For 9 crystals that contain bismuth, the formation energy and band gap were calculated with PBE using GPAW, and the results are collected in the table below.

| crystal | structure | formation energy (eV/atom) | band gap (eV) |
|---|---|---|---|
| MnCoBi4 | P2/m | 0.169 | 0.00 |
| Au5Bi | R32 | 0.031 | 0.00 |
| Cd2BiAsS6 | P-31m | -0.208 | 0.00 |
| AgBiS2 | R-3m | -0.233 | 0.46 |
| SnBi2Se3 | Immm | -0.241 | 0.00 |
| Bi2Sb2Te3Se3 | Pm | -0.241 | 0.36 |
| K3BiS4 | Cmc2_1 | -0.782 | 1.22 |
| Ca3BiN | Pm-3m | -1.012 | 0.43 |
| GeSn3Bi4O14 | R-3m | -1.443 | 2.63 |

The band gap and the formation energy tend to move in opposite directions: crystals with a larger band gap mostly show a lower formation energy. AgBiS2 departs from this tendency: its band gap is larger than that of SnBi2Se3 (0.46 eV against 0.00 eV), yet its formation energy is higher (-0.233 eV/atom against -0.241 eV/atom).